**Computed Debye temperature and Young's modulus for crystals of space group Fmm2**

The Debye temperature and Young's modulus of 10 crystals of space group Fmm2 fill the table below. None of these numbers is measured. The unnamed code computes them all with PBEsol.

```
crystal      elastic Debye temperature (K)  Young's modulus (GPa)
Cs4Ag3AuO4                          140.74                   24.6
Ga2Ag2TeSe3                         196.85                   47.5
Th3LaZn2                            185.09                   73.4
Al3Cu2Sn                            402.01                  135.3
Co2Sn3Pb                            287.46                  138.0
ZrTa2MoSi2                          426.09                  279.2
ZrTa2NbSi2                          449.51                  301.4
TaW3Mo                              363.71                  340.6
Si3Ge4SnC8                          776.61                  358.2
Nb4C3N                              646.76                  382.6
```

Between Cs4Ag3AuO4, at 24.6 GPa, and Nb4C3N, at 382.6 GPa, lie the Young's moduli of all the other crystals. Where the Young's modulus is higher, the Debye temperature tends to be higher too.

Compare TaW3Mo with ZrTa2MoSi2. The Young's modulus is higher for TaW3Mo, 340.6 GPa against 279.2 GPa, and still the Debye temperature of TaW3Mo is lower: 363.71 K against 426.09 K. The 3 crystals that contain silicon have a mean Young's modulus of 312.9 GPa, while the others average 163.1 GPa.